## Crystals that contain gallium, calculated effective electron mass, formation energy and minimum direct gap

Below are effective electron mass, formation energy and minimum direct gap of 16 crystals that contain gallium. We calculated them with CP2K at the LDA level.

| crystal | structure | electron mass (mₑ) | formation energy (eV/atom) | minimum direct gap (eV) |
|---|---|---|---|---|
| Al4GaP5 | R3m | 0.325 | -0.596 | 2.1 |
| YScGa2N4 | Cm | 0.391 | -1.228 | 1.4 |
| ScGaCu2O4 | P-3m1 | 0.473 | -2.063 | 1.7 |
| GaAlSb2 | Cm | 0.078 | -0.162 | 0.4 |
| Al2GaAs3 | P3m1 | 0.081 | -0.443 | 1.1 |
| Ga2In3As2P3 | Imm2 | 0.033 | -0.257 | 0.3 |
| GaAlN2 | C2/m | 0.317 | -0.766 | 2.3 |
| GaInN2 | Pmc2_1 | 0.077 | -0.477 | 0.6 |
| MgAlGaSe4 | I-4 | 0.184 | -0.858 | 2.1 |
| AlGaInAs3 | Cm | 0.040 | -0.338 | 0.5 |
| ScGaN2 | P3m1 | 0.222 | -1.386 | 2.4 |
| Sc3GaN4 | P-43m | 0.368 | -1.638 | 2.0 |
| AlGa4As5 | I-4 | 0.045 | -0.363 | 0.8 |
| ScAl2GaN4 | P3m1 | 0.853 | -1.541 | 3.0 |
| AlGa2InAs4 | Pm | 0.036 | -0.328 | 0.5 |
| YAl2Ga2InSb6 | Cm | 0.069 | -0.165 | 0.4 |

A higher formation energy mostly goes with a smaller effective electron mass here. GaAlSb2 and AlGaInAs3 go against this tendency. GaAlSb2 has the higher formation energy (-0.162 eV/atom against -0.338 eV/atom), but its effective electron mass is larger (0.078 mₑ against 0.040 mₑ). Of all entries, GaAlSb2 has the highest formation energy, -0.162 eV/atom. ScGaCu2O4 has the lowest one, -2.063 eV/atom. The mean formation energy is -1.571 eV/atom for the 5 crystals that contain scandium. It is -0.432 eV/atom for all other entries.